The table below lists the entropy at 298 K and elastic constant C11 of 12 crystals that contain scandium, all calculated with PBEsol in VASP.

| crystal | structure | entropy at 298 K (J/(K·mol of atoms)) | C11 (GPa) |
|---|---|---|---|
| ScB3N4 | P-43m | 9.2 | 400.30 |
| ScOs2 | P6_3/mmc | 35.7 | 359.56 |
| Sc3GaN4 | I4/mmm | 18.0 | 381.18 |
| YScN2 | R3m | 19.2 | 191.47 |
| Y2ScInN4 | P4mm | 21.5 | 336.03 |
| ScPd3 | Cu3Au type | 34.7 | 228.76 |
| Sc2AlInN4 | R-3m | 16.9 | 407.42 |
| ScAlAu2 | Heusler | 43.5 | 151.49 |
| ScNi2Si2 | I4/mmm | 24.3 | 226.06 |
| RbScSe2 | R-3m | 38.8 | 79.32 |
| ScInCu2 | Heusler | 36.6 | 146.48 |
| Mg3ScB8 | P6/mmm | 11.1 | 471.87 |

Looking at the elastic constant C11, the extremes are Mg3ScB8 at 471.87 GPa and RbScSe2 at 79.32 GPa. The entropy at 298 K and the elastic constant C11 broadly run against each other here: where the first is higher, the second is usually lower. One pair that goes against the trend is ScOs2 and YScN2. The entropy at 298 K is 35.7 J/(K·mol of atoms) for ScOs2 and 19.2 J/(K·mol of atoms) for YScN2, while the elastic constant C11 is 359.56 GPa and 191.47 GPa, so the elastic constant C11 of ScOs2 is higher despite its higher entropy at 298 K.